Calculated bulk modulus, band gap and formation energy of crystals of space group P2/m that contain oxygen

The data set covers 19 crystals of space group P2/m that contain oxygen. For each of them it gives the bulk modulus, band gap and formation energy, calculated with PBE using the unnamed plane-wave code.

| crystal | bulk modulus (GPa) | band gap (eV) | formation energy (eV/atom) |
|---|---|---|---|
| Pb4TeSeSO | 37 | 0.000 | -0.50 |
| Pb4TeSeO2 | 58 | 0.000 | -0.59 |
| Ca4SnPbO8 | 110 | 1.964 | -2.30 |
| Mg3HgO4 | 135 | 0.200 | -1.92 |
| Mg3CdO4 | 140 | 1.833 | -2.19 |
| Mg3ZnO4 | 153 | 2.716 | -2.33 |
| Mg3CuO4 | 154 | 0.000 | -2.10 |
| LiLaZrTiO6 | 155 | 1.962 | -3.03 |
| NaLaZrTiO6 | 156 | 2.005 | -3.06 |
| SiSn3O8 | 192 | 1.127 | -1.76 |
| Zr3GeO8 | 196 | 2.265 | -2.88 |
| Hf3GeO8 | 205 | 2.431 | -2.93 |
| Ti3GeO8 | 206 | 1.600 | -2.66 |
| SiGe3O8 | 218 | 1.873 | -1.82 |
| Si3SnO8 | 243 | 2.756 | -2.23 |
| ZrSi3O8 | 247 | 1.331 | -2.64 |
| ZrW3O8 | 251 | 0.000 | -2.11 |
| NbW3O8 | 271 | 0.000 | -2.00 |
| TaW3O8 | 278 | 0.000 | -2.00 |

Across the table, a smaller band gap is mostly found in crystals whose formation energy is higher. Not every pair follows this. Si3SnO8 has a higher formation energy than LiLaZrTiO6, -2.23 eV/atom against -3.03 eV/atom, yet its band gap is larger: 2.756 eV against 1.962 eV. The band gap decreases steadily down the group: Mg3ZnO4 2.716 eV, Mg3CdO4 1.833 eV, Mg3HgO4 0.200 eV. A mean band gap of 0.000 eV is found for the 3 crystals that contain tungsten, and one of 1.504 eV for all others.

With PBE, calculated band gaps usually come out smaller than measured values.